### Computed reflectance at 589 nm and band gap of crystals that contain lanthanum

The following table collects the calculated reflectance at 589 nm and band gap of 7 crystals that contain lanthanum. The calculations were carried out in GPAW at the PBEsol level.

```
crystal,reflectance at 589 nm (%),band gap (eV)
LaYAl2O6 (P4/mmm),14.72,3.088
LaLu2YO6 (Pmn2_1),14.77,4.412
LaAlO3 (cubic perovskite),15.02,3.420
LaLuO3 (Pnma),15.27,4.162
LaInO3 (cubic perovskite),18.81,1.912
LaYO3 (cubic perovskite),20.27,2.056
LaTaSn2O6 (Fm-3m),28.05,1.171
```

The reflectance at 589 nm and the band gap tend to move in opposite directions across the table. A counterexample is provided by LaLuO3 and LaYAl2O6. The reflectance at 589 nm is 15.27 % for LaLuO3 and 14.72 % for LaYAl2O6, so that of LaLuO3 is higher. The band gap is 4.162 eV for LaLuO3 and 3.088 eV for LaYAl2O6, so that of LaLuO3 is larger. With respect to the reflectance at 589 nm, the extremes are LaTaSn2O6 at 28.05 % and LaYAl2O6 at 14.72 %. For LaYAl2O6 and LaLu2YO6, nearly equal values of reflectance at 589 nm (14.72 %, 14.77 %) are accompanied by clearly different values of band gap (3.088 eV, 4.412 eV).